### How point defects in crystals that contain oxygen compare in maximum atomic spin moment and gap between filled and empty levels

What follows are the calculated maximum atomic spin moment and gap between filled and empty levels of 9 point defects in crystals that contain oxygen. The method was DD-r2SCANH, and the program was VASP. The atomic positions and cells come from an earlier relaxation with r2SCAN.

| crystal | crystal structure | defect | max. spin moment of an atom (μB) | gap between filled and empty levels (eV) |
|---|---|---|---|---|
| Ba3V2O8 | R-3m | Hf-doped, cell of 26 atoms | 0.4 | 2.8 |
| Ta2O5 | Cmmm | 12.5% Pd | 0.3 | 1.1 |
| Si2N2O | Cmc2_1 | Rh-doped, cell of 30 atoms | 0.6 | 3.7 |
| Ba5Ta4O15 | P-3m1 | H-doped, cell of 24 atoms | 0.5 | 0.0 |
| BiFeO3 | R3c | K-doped, cell of 40 atoms | 4.1 | 1.3 |
| ZrO2 | P4_2/nmc | 6.25% Ag | 0.3 | 1.8 |
| TiO2 | I4_1/amd | Ag-doped, cell of 30 atoms | 0.4 | 1.9 |
| InGaZnO4 | R3m | Mg-doped, cell of 28 atoms | 0.1 | 0.0 |
| Mg2SiO4 | P-3m1 | B-doped, cell of 42 atoms | 0.3 | 3.3 |

For this set of crystals, the maximum atomic spin moment does not track the gap between filled and empty levels.